Here are 13 crystals of four elements, each with its effective hole mass and mean nearest-neighbour distance as calculated using PBE in VASP 6.6.1.

```
crystal	structure	hole mass (mₑ)	mean nearest-neighbour distance (Å)
NaBiSeS	I4_1md	0.2	2.8603
Sr6BiPN2	Fm-3m	0.2	2.8008
Rb2Au2I3Cl3	Fmm2	0.2	2.7292
Mg6CdTe5Se2	R3m	0.4	2.7245
Sc4CdAs4S	R3m	2.2	2.6000
Mg4TeSeS2	P3m1	0.5	2.5347
ZrHfTi2S8	P1	0.4	2.4541
Zr2HfTiS8	I-42m	0.6	2.4492
ZnSiAsP	I2_12_12_1	0.2	2.3386
ScZnAlC2	P-4m2	2.1	2.2241
BaLaGaO4	I4mm	1.6	2.1817
Li16Nb2N8O	R-3	2.9	2.0107
Lu4Al3GaO12	R3	1.7	2.0055
```

Where the effective hole mass is larger, the mean nearest-neighbour distance is usually smaller. The comparison of Sc4CdAs4S with ZnSiAsP goes against the trend. With 2.2 mₑ to 0.2 mₑ, Sc4CdAs4S has the larger effective hole mass, but with 2.6000 Å to 2.3386 Å, its mean nearest-neighbour distance is the larger of the two. For mean nearest-neighbour distance, NaBiSeS sits at the upper end of the table with 2.8603 Å and Lu4Al3GaO12 at the lower end with 2.0055 Å.